Calculated formation energy and volume per atom of crystals of space group Cm that contain gallium

Calculated values (SevenNet-0, SevenNet) of the formation energy and volume per atom are listed for 20 crystals of space group Cm that contain gallium. The column of mean atomic mass is derived from the formula alone.

```
crystal       formation energy (eV/atom)  volume per atom (Å³)  mean atomic mass (u)
AlGa5Sb5As                        -0.174                29.006                 88.28
AlGa5Sb5P                         -0.167                28.444                 84.61
AlGa5Sb5N                         -0.035                27.210                 83.20
AlGa3Sb2As2                       -0.257                26.614                 78.69
Al2Ga3InAs5N                      -0.256                22.602                 63.88
Ga6SbAsP4                         -0.342                22.424                 61.58
GaCdCuS3                          -0.569                21.276                 56.98
AlGa3As2P2                        -0.434                22.221                 55.99
AlGa3As2N2                        -0.164                17.551                 51.75
AlGa                               0.027                17.446                 48.35
AlGa2BiO6                         -1.897                12.380                 47.14
AlGa9In2N12                       -0.468                12.291                 43.84
YScGa2N4                          -0.926                11.690                 41.17
Ga2InBN4                          -0.236                11.121                 40.14
Al3GaS6                           -0.933                19.205                 34.30
AlGa3O6                           -2.176                10.671                 33.21
ScAlGa2O6                         -2.582                11.130                 30.74
ScAl2GaSiO8                       -2.720                10.614                 24.98
Al3GaO6                           -2.744                 9.998                 24.67
AlGaB2N4                          -0.789                 8.404                 21.79
```

- The volume per atom tends to be larger where the mean atomic mass is higher.
- An exception: the mean atomic mass of AlGa2BiO6 is higher than that of Al3GaS6 (47.14 u against 34.30 u), but its volume per atom is smaller (12.380 Å³ against 19.205 Å³).
- The volume per atom rises step by step along AlGa5Sb5N 27.210 Å³, AlGa5Sb5P 28.444 Å³, AlGa5Sb5As 29.006 Å³, where one element is replaced by the next in its group.